Below you find the Young's modulus and elastic constant C44 for 16 crystals of space group P3m1. The numbers are calculated values. We used PET-MAD-S 1.6 in UPET.

| crystal | Young's modulus (GPa) | C44 (GPa) |
|---|---|---|
| Zr3WMo2N6 | 367.69 | 186.9 |
| HfTiTaN3 | 308.49 | 175.6 |
| Ti3TaAl2N2 | 275.39 | 136.7 |
| Si2Ge2SnC | 135.19 | 47.1 |
| YGaIn2N4 | 132.15 | 38.4 |
| Al2InBAs4 | 100.48 | 33.8 |
| AlInAs2 | 81.01 | 26.1 |
| BaZn2TeC | 71.22 | 33.8 |
| Mg2PCl | 56.36 | 11.4 |
| Ga2InBi2P | 55.57 | 22.2 |
| Zn2Cd2HgSe5 | 49.38 | 15.5 |
| Mg3Zn3Te5Se | 46.06 | 13.7 |
| Cd8Te4SeS3 | 33.99 | 9.2 |
| Mg3Cd3Te5Se | 31.45 | 9.9 |
| Na3Li3As2 | 17.97 | 7.3 |
| CsTiTlCl6 | 16.12 | 3.5 |

The elastic constant C44 spans a range from 3.5 GPa for CsTiTlCl6 to 186.9 GPa for Zr3WMo2N6. Compare the elastic constant C44 with the Young's modulus. On the whole, a higher elastic constant C44 comes with a higher Young's modulus. Zn2Cd2HgSe5 and Mg2PCl break the pattern. Zn2Cd2HgSe5 has the higher elastic constant C44, at 15.5 GPa against 11.4 GPa. Its Young's modulus, 49.38 GPa, is lower than the 56.36 GPa of Mg2PCl.